This brief records the mean nearest-neighbour distance and Poisson's ratio calculated for 9 crystals of space group F-43m. All values came from PET-MAD-S 1.6 calculations run in UPET.

| crystal | mean nearest-neighbour distance (Å) | Poisson's ratio |
|---|---|---|
| MgZrAlIr | 2.793 | 0.31 |
| GeSn14C | 2.603 | 0.31 |
| RbKAlAgF6 | 2.107 | 0.35 |
| CsKPdF6 | 2.177 | 0.37 |
| CsRbPtI6 | 2.998 | 0.25 |
| Zn4SeO7 | 1.849 | 0.39 |
| CsRbPdCl6 | 2.615 | 0.25 |
| CsNaGeBr6 | 2.697 | 0.31 |
| MoTeS | 2.524 | 0.39 |

Crystals with a larger mean nearest-neighbour distance mostly had a lower Poisson's ratio. MgZrAlIr and CsRbPdCl6 went against this tendency. MgZrAlIr had the larger mean nearest-neighbour distance (2.793 Å against 2.615 Å), yet its Poisson's ratio (0.31) was higher than that of CsRbPdCl6 (0.25). A further departure was recorded for MoTeS relative to RbKAlAgF6. Its mean nearest-neighbour distance was larger (2.524 Å against 2.107 Å), and its Poisson's ratio was nevertheless higher (0.39 against 0.35).